# Table of density of states near the Fermi level and work function for films with (001) faces

I calculated the density of states near the Fermi level and work function of 12 films with (001) faces with r2SCAN, using VASP, and the values are collected in the table below. The crystal structures I started from were relaxed with PBE.

```json
[
  {"crystal": "Mn2As(001)", "crystal structure": "P4/nmm", "film": "12.6 Å", "DOS within 0.2 eV of the Fermi level (states/eV per atom)": 0.58, "work function (eV)": 3.75},
  {"crystal": "PdBi2(001)", "crystal structure": "C2/m", "film": "11.2 Å", "DOS within 0.2 eV of the Fermi level (states/eV per atom)": 0.48, "work function (eV)": 4.21},
  {"crystal": "Ti2Pd3(001)", "crystal structure": "Cmcm", "film": "6.9 Å", "DOS within 0.2 eV of the Fermi level (states/eV per atom)": 0.93, "work function (eV)": 4.32},
  {"crystal": "Cs2AgF4(001)", "crystal structure": "I4/mmm", "film": "7.4 Å", "DOS within 0.2 eV of the Fermi level (states/eV per atom)": 0.46, "work function (eV)": 4.33},
  {"crystal": "ScAu2(001)", "crystal structure": "–", "film": "13 Å, Au at the surface", "DOS within 0.2 eV of the Fermi level (states/eV per atom)": 0.62, "work function (eV)": 4.77},
  {"crystal": "NiAs2(001)", "crystal structure": "Pa-3", "film": "11.6 Å", "DOS within 0.2 eV of the Fermi level (states/eV per atom)": 0.21, "work function (eV)": 4.90},
  {"crystal": "PtSi(001)", "crystal structure": "Pnma", "film": "9.0 Å", "DOS within 0.2 eV of the Fermi level (states/eV per atom)": 0.36, "work function (eV)": 4.92},
  {"crystal": "CuAsS(001)", "crystal structure": "Pnma", "film": "8.2 Å", "DOS within 0.2 eV of the Fermi level (states/eV per atom)": 0.54, "work function (eV)": 5.04},
  {"crystal": "IrMo(001)", "crystal structure": "Pmma", "film": "9.7 Å", "DOS within 0.2 eV of the Fermi level (states/eV per atom)": 0.90, "work function (eV)": 5.07},
  {"crystal": "CoMo2S4(001)", "crystal structure": "C2/m", "film": "16.1 Å", "DOS within 0.2 eV of the Fermi level (states/eV per atom)": 0.54, "work function (eV)": 5.10},
  {"crystal": "NbPS(001)", "crystal structure": "Immm", "film": "18.0 Å", "DOS within 0.2 eV of the Fermi level (states/eV per atom)": 0.40, "work function (eV)": 5.19},
  {"crystal": "PtW(001)", "crystal structure": "Pmma", "film": "10.0 Å", "DOS within 0.2 eV of the Fermi level (states/eV per atom)": 0.78, "work function (eV)": 5.20}
]
```

In this table, work function does not follow density of states near the Fermi level in any consistent direction.